## Comparing band gaps in crystals that contain germanium

We calculated the band gaps of 11 crystals that contain germanium with LDA, using FLEUR MaX-R8.1. The results are shown in the table below. Before these calculations, the crystal structures had been relaxed with rVV10. The mean atomic mass is given for reference. It follows from the formula and is not something the calculations produce.

| crystal | structure | mean atomic mass (u) | band gap (eV) |
|---|---|---|---|
| GeSnO2 | P4/nmm | 55.83 | 1.043 |
| Sc2Ge2Se5 | P-3m1 | 70.00 | 0.753 |
| GeSe | NiAs type | 75.80 | 0.000 |
| GeSe2 | I-42d | 76.86 | 1.007 |
| GePbO2 | P4/nmm | 77.96 | 1.445 |
| CdGe2Br6 | P-3m1 | 81.90 | 1.993 |
| GeSnBi4S8 | C2/m | 91.70 | 0.480 |
| GeTe | Pnma | 100.11 | 0.594 |
| GeI2 | R-3m | 108.81 | 1.803 |
| In2Ge2Te5 | P-3m1 | 112.54 | 0.000 |
| GeSnBi4Se8 | C2/m | 118.50 | 0.209 |

For GeSe the mean atomic mass is 75.80 u, and for GeSe2 it is 76.86 u, which is very close. The band gap of the two is not close at all: 0.000 eV compared with 1.007 eV. Sorting the crystals by mean atomic mass does not bring any order into the band gap. In this table, the two properties are not clearly related.